Computed minimum optical phonon frequency, density and maximum zone-centre phonon frequency without LO shift of selected crystals that contain carbon

For 6 crystals that contain carbon, the minimum optical phonon frequency, density and maximum zone-centre phonon frequency without LO shift were calculated with PBE, using GPAW, and are summarised in the table.

| crystal | min. optical phonon at Γ (cm⁻¹) | density (g/cm³) | max. phonon at Γ, no LO shift (cm⁻¹) |
|---|---|---|---|
| SnC3O8 (C2/m) | −850 | 3.427 | 1029.8 |
| NbAlC2 (P6_3mc) | 86 | 4.467 | 828.0 |
| Si3SnC4 (P-43m) | 217 | 4.409 | 772.2 |
| TaSiC2 (R3m) | 140 | 7.773 | 704.8 |
| Ta2C (CdI2 type) | 124 | 14.796 | 648.8 |
| In2TeC (R3m) | 56 | 6.023 | 481.3 |

Of the crystals listed, Ta2C has the highest density, at 14.796 g/cm³, and SnC3O8 the lowest, at 3.427 g/cm³. A higher density mostly goes with a lower maximum zone-centre phonon frequency without LO shift. One departure from this is found for NbAlC2 compared with Si3SnC4. The density is higher for NbAlC2 (4.467 g/cm³ against 4.409 g/cm³), but the maximum zone-centre phonon frequency without LO shift is higher (828.0 cm⁻¹ against 772.2 cm⁻¹).

The phonon frequencies are tabulated with imaginary values shown as negative. Any such value implies that the structure, in this form, is not stable.